### Computed electron affinity, ionisation energy and minimum direct gap for films that contain silicon

This memo covers 10 films that contain silicon. Their electron affinity, ionisation energy and minimum direct gap come from PBE0@PBE calculations run in GPAW 26.7.0 and are given in the table that follows. Before these calculations, all structures had been relaxed with PBE.

```
crystal,crystal structure,film,electron affinity (eV),ionisation energy (eV),minimum direct gap (eV)
SiGe(110),zinc blende,"9.9 Å, H-capped",2.82,5.260,2.436
MgSiN2(100),Pna2_1,10.6 Å,1.94,6.097,4.262
MgSiO3(10-11),R-3,8.0 Å,1.68,7.264,5.589
SiC(110),zinc blende,"6.2 Å, H-capped",2.05,6.136,4.088
SiGeO4(100),Cmmm,12.3 Å,4.78,9.856,5.073
Y2Si2O7(110),C2/m,5.4 Å,1.70,7.824,6.145
ZnSiN2(11-20),P3m1,9.2 Å,3.37,6.549,3.180
LaNbSi2O8(100),I-4m2,3.5 Å,4.14,8.299,4.161
SnSiO4(010),Cmmm,6.5 Å,5.35,9.257,3.950
NbSi2BiO8(100),I-4m2,6.9 Å,3.46,7.925,4.486
```

The highest ionisation energy in the table belongs to SiGeO4(100), and the lowest ionisation energy belongs to SiGe(110). Sorting by electron affinity and by ionisation energy gives broadly similar orders, since crystals with a larger electron affinity tend to have a higher ionisation energy. SiGe(110) and MgSiO3(10-11) go against this tendency. The electron affinity of SiGe(110) (2.82 eV) is larger than that of MgSiO3(10-11) (1.68 eV), yet its ionisation energy (5.260 eV) is lower than the ionisation energy of MgSiO3(10-11) (7.264 eV). SiC(110) and Y2Si2O7(110) form a further exception. SiC(110) has 2.05 eV for its electron affinity and Y2Si2O7(110) has 1.70 eV, so the electron affinity of SiC(110) is larger. Even so, SiC(110) has an ionisation energy of 6.136 eV, which is lower than the 7.824 eV of Y2Si2O7(110).